Table of density, band gap and mean nearest-neighbour distance for crystals that contain oxygen

The table lists density, band gap and mean nearest-neighbour distance for 7 crystals that contain oxygen. All values were calculated at the PBEsol level with SIESTA 5.4.2.

| crystal | structure | density (g/cm³) | band gap (eV) | mean nearest-neighbour distance (Å) |
|---|---|---|---|---|
| Sr3Ru2Br2O5 | I4/mmm | 5.795 | 0.0 | 2.3385 |
| Mg2Zn2CdO5 | R3m | 4.826 | 0.7 | 1.9925 |
| VInPb2O6 | P4/mmm | 8.594 | 0.0 | 2.1052 |
| PO2 | fluorite | 3.942 | 0.0 | 2.0500 |
| Al5Ga3C2O8 | P1 | 3.487 | 3.4 | 1.8350 |
| LuScB2O6 | R-3 | 5.329 | 4.5 | 1.5441 |
| PdO | P4_2/mmc | 8.239 | 0.0 | 2.0244 |

Of all entries, Sr3Ru2Br2O5 has the largest mean nearest-neighbour distance, at 2.3385 Å, and LuScB2O6 the smallest, at 1.5441 Å. A larger band gap mostly goes with a smaller mean nearest-neighbour distance.

Band gaps calculated with PBEsol are usually smaller than measured ones.